Calculations with HSE06 in VASP supply the net spin moment per atom and band gap of the 6 crystals that contain oxygen gathered in the following table. The structures used here had been relaxed beforehand with PBE. Only the mean atomic mass was not calculated, since it follows directly from the formula.

```
crystal,structure,net moment per atom (μB),mean atomic mass (u),band gap (eV)
Y2TiNiO6,P2_1/c,0.2,38,4.220
MgRuO3,R3c,0.4,35,0.000
CsNiP3O9,R3,0.1,31,6.079
TiMnO3,R3c,1.0,30,2.677
FeH2SeO5,C2/c,0.4,24,2.107
KNiP3O9,R3,0.1,24,6.118
```

As a rule, the band gap tends to be smaller where the net spin moment per atom is larger. One exception is TiMnO3: its net spin moment per atom is larger than that of MgRuO3 (1.0 μB against 0.4 μB), yet its band gap, 2.677 eV, is larger than that of MgRuO3, 0.000 eV. Among the 3 crystals that contain nickel, the mean band gap is 5.472 eV, compared with 1.595 eV for the remaining ones.

Whether every one of these crystals can be made is not something these calculations reveal, and some exist only on paper.